A table of formation energy, mean nearest-neighbour distance and density for crystals of space group R-3m

Here we summarize r2SCAN calculations in VASP of the formation energy, mean nearest-neighbour distance and density for 16 crystals of space group R-3m. The mean atomic mass is included for reference and follows from the formula, not from any calculation.

```
crystal     formation energy (eV/atom)  mean atomic mass (u)  mean nearest-neighbour distance (Å)  density (g/cm³)
Mg2Sc3GaO8                     -3.2782                  27.2                               2.0230            3.897
ScGaCu2O4                      -2.0461                  38.2                               1.8941            5.332
Sc4Al3N7                       -1.8172                  25.6                               2.1435            4.221
TaB2                           -0.6884                  67.5                               1.9573           11.482
Sn2Se3S                        -0.4343                  84.4                               2.6675            5.321
ScGaN2                         -1.1786                  35.7                               2.1711            5.674
TiRuBi2O6                      -1.6387                  66.3                               2.0488            8.578
NaCrO2                         -2.3006                  26.7                               2.0986            4.367
Ba2BrN                         -1.5230                  92.1                               2.9637            5.219
Nb3Sb2                         -0.2766                 104.4                               2.8729            8.111
Li4ZnP2                        -0.6805                  22.2                               2.3937            2.045
Si7Sn                           0.0919                  39.4                               2.3888            3.049
BaNa6As                        -0.1552                  43.8                               3.1945            2.083
Sn2Te3S                        -0.1896                 108.7                               2.8211            5.717
NbMo                            0.2682                  94.4                               2.7338            9.118
Cu3Pb                           0.1479                  99.5                               2.6130           10.678
```

The mean nearest-neighbour distance and the formation energy tend to move in the same direction here, so crystals with a larger mean nearest-neighbour distance generally have a higher formation energy. One exception is Ba2BrN, with a mean nearest-neighbour distance of 2.9637 Å and a formation energy of -1.5230 eV/atom, compared with Si7Sn, with a mean nearest-neighbour distance of 2.3888 Å and a formation energy of 0.0919 eV/atom. Its mean nearest-neighbour distance is larger, but its formation energy is lower. For Mg2Sc3GaO8 and TiRuBi2O6, the mean nearest-neighbour distance hardly differs (2.0230 Å against 2.0488 Å), whereas the formation energy does (-3.2782 eV/atom against -1.6387 eV/atom).